Density of states near the Fermi level and degree of spin polarisation near the Fermi level of crystals that contain hydrogen

For 7 crystals that contain hydrogen, we calculated the density of states near the Fermi level and degree of spin polarisation near the Fermi level with rev-vdW-DF2 in VASP, and the results are collected in the table below. From the formula alone, the mean atomic mass is fixed, so it is not a computed result.

```
crystal    structure  DOS within 0.2 eV of the Fermi level (states/eV per atom)  mean atomic mass (u)  degree of spin polarisation (%)
ZrCoH3          Cmcm                                                       0.47                  30.6                              1.8
MgFeSn2H6       Amm2                                                       0.28                  32.4                             25.7
CoPbH3          Cmcm                                                       0.45                  53.8                             28.1
FeAgH4          Cmmm                                                       0.52                  28.0                             71.3
LiFeH4          Cmmm                                                       0.44                  11.1                             85.9
NaFeH4          Cmmm                                                       0.51                  13.8                             87.7
CoH2O2         P-3m1                                                       0.92                  18.6                             99.8
```

Crystals with a higher degree of spin polarisation near the Fermi level tend to have a lower mean atomic mass. For CoPbH3 and ZrCoH3, the trend does not hold: the degree of spin polarisation near the Fermi level is 28.1 % for CoPbH3 and 1.8 % for ZrCoH3, whereas the mean atomic mass is 53.8 u and 30.6 u, respectively, so the mean atomic mass of CoPbH3 is higher. In CoH2O2 and LiFeH4 we find one more exception: CoH2O2 has the higher degree of spin polarisation near the Fermi level (99.8 % vs. 85.9 %), while its mean atomic mass is higher (18.6 u vs. 11.1 u). Among the crystals listed, the highest degree of spin polarisation near the Fermi level is found for CoH2O2, at 99.8 %, while ZrCoH3 has the lowest, at 1.8 %.